# Results for crystals that contain manganese: maximum atomic spin moments

Calculations with HSEsol in the unnamed code gave the maximum atomic spin moments of the 11 crystals that contain manganese shown below. The geometries come from an earlier relaxation with PBE. The mean atomic mass is not a computed result. It follows from the chemical formula.

\begin{tabular}{lrr}
\hline
crystal & mean atomic mass (u) & max. spin moment of an atom (μB) \\
\hline
ScMnO3 (R-3c) & 29.6 & 3.506 \\
BaMnBiAs (I4/mmm) & 119.0 & 4.232 \\
CaMn2Sb2 (P-3m1) & 78.7 & 4.311 \\
La2MnSiO6 (P-1) & 45.7 & 4.187 \\
VMnCrAlO6 (R3) & 28.1 & 3.951 \\
MnS (NiAs type) & 43.5 & 4.283 \\
La2MnAlO6 (P4/mmm) & 45.6 & 3.354 \\
Mn2BiBr (P-6m2) & 99.7 & 4.463 \\
MnRh2O4 (spinel) & 46.4 & 4.056 \\
TiMn2B6 (R-3m) & 24.7 & 3.265 \\
NaMnAsO4 (Pnma) & 31.0 & 4.219 \\
\hline
\end{tabular}

Where the mean atomic mass is higher, the maximum atomic spin moment is mostly larger too. Compare MnRh2O4 and MnS. The mean atomic mass is higher for MnRh2O4 (46.4 u) than for MnS (43.5 u), while the maximum atomic spin moment is smaller for MnRh2O4 (4.056 μB) than for MnS (4.283 μB). Likewise, the mean atomic mass of BaMnBiAs is higher than that of CaMn2Sb2 (119.0 u against 78.7 u), but its maximum atomic spin moment, at 4.232 μB, is smaller than that of CaMn2Sb2 (4.311 μB). La2MnAlO6 and MnRh2O4 have nearly the same mean atomic mass, 45.6 u and 46.4 u, but clearly different maximum atomic spin moments, 3.354 μB and 4.056 μB.